The following table presents calculated values of the effective electron mass, minimum direct gap and effective hole mass for 6 crystals of space group C2/m. The calculations were performed in VASP 6.6.1 with r2SCAN. The crystal structures used in these calculations had previously been relaxed with PBE. Unlike the other columns, the mean atomic mass is not calculated but is determined by the formula alone.

```
crystal    electron mass (mₑ)  minimum direct gap (eV)  hole mass (mₑ)  mean atomic mass (u)
Sc4AlN5                   0.3                     1.73            0.40                  27.7
Mg4SiSnO8                 0.3                     3.59            3.59                  26.6
Mg4ZnS5                   0.4                     2.69            0.65                  32.3
Sc3InN4                   0.5                     1.79            0.61                  38.2
Ca4SeCI2                  0.5                     1.21            2.07                  63.1
TiO2                      2.1                     3.32            3.57                  26.6
```

Of the crystals in the table, Mg4SiSnO8 has the largest minimum direct gap (3.59 eV) and Ca4SeCI2 the smallest (1.21 eV). Crystals with a larger minimum direct gap tend to have a lower mean atomic mass, although the relation is not strict. The tendency does not hold for Mg4ZnS5 and Sc4AlN5. The minimum direct gap is 2.69 eV for Mg4ZnS5 and 1.73 eV for Sc4AlN5, but the mean atomic mass of Mg4ZnS5, 32.3 u, is higher than the 27.7 u of Sc4AlN5.